# Computed mean nearest-neighbour distance and density for crystals that contain hafnium

I calculated the mean nearest-neighbour distance and density of 16 crystals that contain hafnium with PET-MAD-S 1.6+D3(BJ), running UPET 0.3.1, and set out the values in the table below. The mean atomic mass in the table is not a result of the calculations. It follows directly from the chemical formula.

```
crystal,mean nearest-neighbour distance (Å),mean atomic mass (u),density (g/cm³)
HfSi2SnO8 (Cmmm),1.83,40,6.7
HfSiO4 (P2_1/c),1.82,45,7.6
HfTiO4 (P2_1),1.98,48,7.6
Hf2SiGe3N8 (C2),1.83,51,7.5
BaSrHfTiO6 (Pmmm),2.16,55,6.9
HfSnCl8 (P2),2.38,58,3.6
Hf3TiO8 (I-42m),1.97,59,9.1
Ba2HfTiO6 (P4/mmm),2.17,60,7.3
HfGaP2F (P-6m2),2.28,66,5.9
ZrHf3S8 (P2/m),2.54,74,5.4
LiHfAlPd (F-43m),2.71,80,8.6
HfS2 (R-3m),2.54,81,5.9
ZrHfTi2Se8 (Pmm2),2.53,83,5.6
HfSiSe (P4/nmm),2.66,95,8.8
ZrHfSe4 (C2/m),2.67,98,6.4
HfPdSn (half-Heusler),2.72,135,10.8
```

The largest mean nearest-neighbour distance in the table belongs to HfPdSn and the smallest to HfSiO4. Looking down the table, I see that the crystals with a larger mean nearest-neighbour distance mostly show a higher mean atomic mass too. Consider BaSrHfTiO6 and Hf3TiO8. The mean nearest-neighbour distance is 2.16 Å for BaSrHfTiO6 and 1.97 Å for Hf3TiO8, so BaSrHfTiO6 has the larger mean nearest-neighbour distance. Its mean atomic mass, however, is lower: 55 u, as against 59 u.